## Calculated maximum atomic spin moment and volume per atom of crystals that contain potassium

For 7 crystals that contain potassium, the maximum atomic spin moment and volume per atom were calculated with PBE, using VASP 6.6.1, and are collected in the following table.

| crystal | structure | max. spin moment of an atom (μB) | volume per atom (Å³) |
|---|---|---|---|
| K7CrSb4 | Pmn2_1 | 2.42 | 39.1 |
| K3NiSn4 | Pmmn | 0.00 | 35.5 |
| KFeSeS | Cc | 2.20 | 26.2 |
| KNaCo4Se4 | C2/m | 0.95 | 19.2 |
| KNi4Pb2 | I4/mcm | 0.00 | 19.0 |
| KTi2TaO6 | P4mm | 1.14 | 14.3 |
| KNiF3 | P4/mmm | 1.68 | 13.5 |

In this table, the maximum atomic spin moment does not follow the volume per atom in any clear way. The largest volume per atom in the table is found for K7CrSb4 (39.1 Å³), and the smallest for KNiF3 (13.5 Å³).